## Point defects in crystals that contain tellurium: calculated change in volume per atom and distance to the site's neighbours

For 9 point defects in crystals that contain tellurium, we calculated the change in volume per atom and distance to the site's neighbours using PBE as implemented in VASP 6.6.1, and the results are collected here.

| crystal | crystal structure | defect | change in volume (%) | mean distance to neighbours (Å) |
|---|---|---|---|---|
| ZnHgTeS | R3m | N-doped, cell of 32 atoms | -3.302 | 2.2290 |
| Zn5Te3Se2 | I-4m2 | I-doped, cell of 30 atoms | 2.078 | 2.8805 |
| Hg5Te3Se2 | Imm2 | 20% Al | -1.158 | 2.5956 |
| ZnTe | zinc blende | I-doped, cell of 32 atoms | 2.294 | 2.9200 |
| Ni3TeO6 | R3 | Li-doped, cell of 40 atoms | -0.698 | 2.1693 |
| Cd3Hg2Te5 | R3m | 16.7% Ga | -0.335 | 2.7702 |
| HgZnTe2 | P-4m2 | 12.5% In | 2.165 | 2.8863 |
| PtTeSe | P-3m1 | Nb-doped, cell of 24 atoms | 15.616 | 2.8085 |
| TlMo3Te3 | P6_3/m | 8.33% Se | -0.590 | 2.6697 |

The change in volume per atom ranges from -3.302 % for N-doped ZnHgTeS to 15.616 % for Nb-doped PtTeSe. As a general tendency, the change in volume per atom is larger in crystals whose distance to the site's neighbours is larger. The trend does not hold for HgZnTe2 with 12.5% In and Nb-doped PtTeSe. Although HgZnTe2 with 12.5% In has the larger distance to the site's neighbours (2.8863 Å versus 2.8085 Å), its change in volume per atom of 2.165 % is smaller than the 15.616 % of Nb-doped PtTeSe. On average, the change in volume per atom is 5.512 % for the 3 crystals that contain selenium and -0.078 % for the others.